Table of minimum direct gaps for crystals that contain oxygen

We calculated the minimum direct gaps of 9 crystals that contain oxygen with r2SCAN+rVV10 in the unnamed code. The table collects the results. The structures had been relaxed with PBEsol before these calculations. The mean atomic mass follows from the formula and is not a calculated result.

| crystal | mean atomic mass (u) | minimum direct gap (eV) |
|---|---|---|
| ZrHf3O8 (Pmm2) | 63 | 5.1 |
| Hf3GeO8 (C2) | 61 | 5.0 |
| Mg6ZnO7 (R-3m) | 23 | 4.3 |
| MgTiGeO5 (Amm2) | 28 | 3.4 |
| Zr2TiGe3O9 (Amm2) | 39 | 3.0 |
| AlGaIn2O6 (R3) | 42 | 2.8 |
| KLaScTaO6 (P4mm) | 50 | 2.5 |
| Na2Cu2TeO6 (C2/m) | 36 | 1.7 |
| Li2WPbO6 (P4/m) | 50 | 0.7 |

In this set, the minimum direct gap does not follow the mean atomic mass in any clear way. The minimum direct gap is largest for ZrHf3O8 (5.1 eV) and smallest for Li2WPbO6 (0.7 eV).

These results say nothing about whether each crystal can be made, and some of them have only been proposed on paper.